Tabulated degree of spin polarisation near the Fermi level and volume per atom of crystals of three elements

Calculations with PBE+D3(BJ) in GPAW 26.7.0 provided the degree of spin polarisation near the Fermi level and volume per atom of 9 crystals of three elements, which are listed in the table below.

| crystal | degree of spin polarisation (%) | volume per atom (Å³) |
|---|---|---|
| VSnTe4 (P-3m1) | 59.31 | 27.448 |
| VAlTe4 (P2/m) | 30.82 | 25.320 |
| VAlTe4 (P-6m2) | 29.15 | 25.022 |
| VPt2Te6 (C2/m) | 44.09 | 24.461 |
| TiVCl6 (P-31m) | 71.54 | 23.283 |
| VBiSe4 (Cm) | 9.11 | 23.072 |
| Mo2PTe2 (R-3m) | 37.68 | 20.691 |
| TaReSe4 (P-6m2) | 10.40 | 20.270 |
| VPtSe4 (C2/m) | 61.17 | 19.958 |

With 71.54 %, the degree of spin polarisation near the Fermi level of TiVCl6 is the highest in the table. That of VBiSe4, 9.11 %, is the lowest. The volume per atom and the degree of spin polarisation near the Fermi level show no clear relation in this table.